## Mean nearest-neighbour distance and density for a set of crystals of four elements

This table covers 15 crystals of four elements. The columns give mean nearest-neighbour distance and density, calculated with MACE-MPA-0+D3(BJ) using MACE. The mean atomic mass column is derived from the formula alone.

| crystal | structure | mean nearest-neighbour distance (Å) | mean atomic mass (u) | density (g/cm³) |
|---|---|---|---|---|
| MgMoH2O5 | P-1 | 1.549 | 22.5 | 3.075 |
| ZnAl2SnO6 | P-3m1 | 1.901 | 33.4 | 4.969 |
| ZrHf2TiO8 | C222 | 2.014 | 52.0 | 6.349 |
| Nb2PbBi2O9 | I4/mmm | 2.127 | 68.2 | 8.196 |
| AlGa2P2N | P3m1 | 2.139 | 40.4 | 3.948 |
| La2HfZnO6 | Fm-3m | 2.178 | 61.8 | 7.839 |
| SrCaSn2O6 | P4/mmm | 2.195 | 46.1 | 5.705 |
| YSc2InN4 | R3m | 2.300 | 43.7 | 5.871 |
| Mg2AsPSe6 | R3 | 2.365 | 62.8 | 4.303 |
| Zn3Cd2Se2S3 | R3m | 2.408 | 67.5 | 4.880 |
| AlIn3As2P2 | Amm2 | 2.495 | 72.9 | 4.731 |
| In6SbAs2P3 | P31m | 2.594 | 87.8 | 5.196 |
| MgHgTeSe | R3m | 2.698 | 107.9 | 5.799 |
| Bi2TeSeS | Pm | 2.888 | 131.3 | 7.419 |
| BiSbTe2Se | R3m | 3.017 | 133.0 | 7.123 |

The mean nearest-neighbour distance ranges from 1.549 Å for MgMoH2O5 to 3.017 Å for BiSbTe2Se. Where the mean nearest-neighbour distance is larger, the mean atomic mass is usually higher too. One exception involves YSc2InN4 and Nb2PbBi2O9. Of the two, YSc2InN4 has the larger mean nearest-neighbour distance, 2.300 Å to 2.127 Å. Its mean atomic mass, at 43.7 u, is lower than the 68.2 u of Nb2PbBi2O9.

These results do not tell us whether every crystal here can be made. Some of them exist only on paper.